### Mean nearest-neighbour distance and density of states near the Fermi level computed for crystals that contain niobium

For 6 crystals that contain niobium, mean nearest-neighbour distance and density of states near the Fermi level were calculated with PBE using CP2K and are tabulated below.

| crystal | structure | mean nearest-neighbour distance (Å) | DOS within 0.2 eV of the Fermi level (states/eV per atom) |
|---|---|---|---|
| TaNb3C4 | C2/m | 2.227 | 0.358 |
| NbPb2BiO6 | P4/mmm | 2.262 | 0.158 |
| NbMoS3 | P2_1/m | 2.440 | 0.342 |
| TiNbAl3RhRu4 | Amm2 | 2.588 | 0.410 |
| NbAl2 | fluorite | 2.709 | 1.105 |
| NbW2Mo | Pm | 2.762 | 0.433 |

The mean nearest-neighbour distance is largest for NbW2Mo (2.762 Å) and smallest for TaNb3C4 (2.227 Å). A higher density of states near the Fermi level tends to go with a larger mean nearest-neighbour distance, with some exceptions. TaNb3C4 is an exception: its density of states near the Fermi level is higher than that of NbPb2BiO6 (0.358 states/eV per atom against 0.158 states/eV per atom), yet its mean nearest-neighbour distance is smaller (2.227 Å against 2.262 Å).